# Distance to the site's neighbours, density of states near the Fermi level and change in volume per atom of point defects in crystals that contain carbon

The distance to the site's neighbours, density of states near the Fermi level and change in volume per atom in this table came from PBEsol calculations run in VASP, one for each of the 17 point defects in crystals that contain carbon.

```
crystal,crystal structure,defect,mean distance to neighbours (Å),DOS within 0.4 eV of the Fermi level (states/eV per atom),change in volume (%)
Ti8CN3,Cmmm,"S-doped, cell of 24 atoms",2.249,0.545,4.358
Ti3NbC4,Pmmm,25% B,2.210,0.193,2.611
Ta3AlC2,P6_3/mmc,25% Cd,3.062,0.282,1.486
Ta3NbC2,P2/m,25% B,2.216,0.470,1.233
Zn2C,rutile,"Pt-doped, cell of 24 atoms",2.105,0.155,0.671
Hf2CN,P4/mmm,12.5% B,2.297,0.206,0.650
TaNbC2,R-3m,"B-doped, cell of 28 atoms",2.246,0.331,0.565
Zr3MoC4,R-3m,6.25% B,2.307,0.269,0.533
CeMo2Si2C,Cmmm,"La-doped, +1% biaxial strain in the (110) plane, cell of 24 atoms",2.715,0.864,0.400
Hf4CN3,C2/m,6.25% Zr,2.289,0.262,0.274
Ti3NbC2,Imm2,8.33% Ta,2.136,0.632,0.122
HfTaC2,R-3m,"Nb-doped, cell of 28 atoms",2.242,0.273,0.048
Hf2Ta3C5,I4/mmm,10% O,2.280,0.319,0.016
Hf2InC,P6_3/mmc,"Hg-doped, cell of 32 atoms",3.191,0.309,-0.138
HfC,rock salt,"N-doped, cell of 32 atoms",2.303,0.145,-0.385
Ta2NbC3,P-3m1,"Mo-doped, cell of 24 atoms",2.221,0.331,-0.563
TaMoC2,Imm2,25% W,2.191,0.445,-1.238
```

The densities of states near the Fermi level and changes in volume per atom in the table did not line up in any clear way. Looking down the change in volume per atom column, S-doped Ti8CN3 came out on top with 4.358 %, while TaMoC2 with 25% W was at the other end with -1.238 %.